Here are calculated Poisson's ratio and Young's modulus for 10 crystals of space group Pm. The calculations were done with PET-OMAD-S in UPET 0.3.1.

| crystal | Poisson's ratio | Young's modulus (GPa) |
|---|---|---|
| Ba4I5Cl3 | 0.32 | 26.40 |
| Al2GaInSb4 | 0.27 | 67.44 |
| ScAlGaBP4 | 0.31 | 85.87 |
| ZrPt3Si3Ge | 0.36 | 127.64 |
| ZrSi4GeN8 | 0.36 | 162.04 |
| AlIn3N4 | 0.31 | 164.68 |
| ZrHf3Si4 | 0.25 | 216.46 |
| HfV3Si4 | 0.25 | 248.42 |
| Y2Al3Ga3N8 | 0.23 | 253.67 |
| Si8GeC7 | 0.19 | 335.40 |

The 3 crystals that contain zirconium have a mean Poisson's ratio of 0.32. The others average 0.27. Where the Poisson's ratio is higher, the Young's modulus is usually lower. One exception is ZrSi4GeN8: its Poisson's ratio is higher than that of Al2GaInSb4 (0.36 against 0.27), yet its Young's modulus is higher (162.04 GPa against 67.44 GPa).